# Electron affinity, minimum direct gap and ionisation energy of films with (100) faces

Each row is one of 19 films with (100) faces, and the columns give its electron affinity, minimum direct gap and ionisation energy as calculated with HSE06@PBE using GPAW. The structures used here come from an earlier relaxation with PBEsol, a different method.

```
crystal,crystal structure,film,electron affinity (eV),minimum direct gap (eV),ionisation energy (eV)
Al2Ga2In2Sb3As3(100),–,"8 Å, Sb at the surface",3.72,1.10,4.6
ZnCd2SeS2(100),I-4m2,6.1 Å,3.75,2.46,6.2
BaCaH2Cl2(100),–,"9 Å, Ca at the surface",1.54,5.27,6.7
HfO2(100),–,"12 Å, O at the surface",2.99,5.99,8.9
SiGe(100),Imm2,"7.9 Å, H-capped",3.09,1.88,5.0
MgCdF4(100),Cmmm,13.9 Å,4.71,5.19,9.9
Te8S(100),C2,3.7 Å,3.67,1.87,5.3
ZnSiO3(100),C2/m,17.6 Å,4.41,3.33,7.7
In2PBr(100),Pmn2_1,8.3 Å,4.22,1.42,5.2
InBAsP(100),Pmn2_1,3.7 Å,3.84,2.23,5.8
MgGeN2(100),Pna2_1,8.2 Å,3.14,2.64,5.8
RbAuO2(100),Cmcm,7.1 Å,2.26,2.94,4.9
AlGaO3(100),C2/m,5.8 Å,3.25,4.92,8.2
CaLi2GeO4(100),I-42m,12.8 Å,3.06,5.34,8.4
Ga2InAs2P(100),Imm2,6.1 Å,4.52,1.47,5.4
Mg4ZnO5(100),–,"13 Å, Mg at the surface",3.88,1.78,5.7
GaInN2(100),Pmn2_1,8.4 Å,4.41,1.85,6.3
NbNO(100),I4_1md,7.8 Å,4.25,2.96,7.2
Mg3H2Cl4(100),I4/mmm,3.6 Å,2.93,5.44,8.4
```

Where the minimum direct gap is larger, the ionisation energy is usually higher too. GaInN2(100) and RbAuO2(100) break the rule: RbAuO2(100) has a larger minimum direct gap (2.94 eV against 1.85 eV) and still a lower ionisation energy (4.9 eV against 6.3 eV).